## Calculated volume per atom and density for crystals that contain boron

This table gives the volume per atom and density of 11 crystals that contain boron. The values are results of calculations with PET-MAD-S 1.6 in UPET 0.3.1. Unlike the other columns, the mean atomic mass requires no calculation. The formula determines it.

```
crystal	structure	mean atomic mass (u)	volume per atom (Å³)	density (g/cm³)
Na2GaBC2	P-6m2	25.1	12.48	3.34
Al3BN4	Pm	18.5	9.24	3.32
BC2N	Pmm2	12.2	5.86	3.46
YB2C2	P4/mbm	26.9	10.39	4.30
In5BN6	Cm	55.7	13.82	6.70
In2BSb2As	Imm2	93.1	26.20	5.90
Sc3Al3Ga5BN12	P31m	31.0	11.33	4.54
LuB6	Pm-3m	34.3	9.54	5.96
B6As2PN3	P31m	24.0	9.44	4.22
Ga2InB2P5	I-4m2	43.1	17.37	4.12
CuBS2	I-42d	34.6	14.11	4.08
```

Crystals with a larger volume per atom tend to have a higher mean atomic mass as well. The rule is not strict. Na2GaBC2 is an exception. Its volume per atom is larger than that of LuB6 (12.48 Å³ against 9.54 Å³). Yet its mean atomic mass, 25.1 u, is lower than that of LuB6, 34.3 u. The 3 crystals that contain indium have a mean volume per atom of 19.13 Å³. For the others, the mean is 10.30 Å³. The volume per atom spans a range from 5.86 Å³ for BC2N to 26.20 Å³ for In2BSb2As.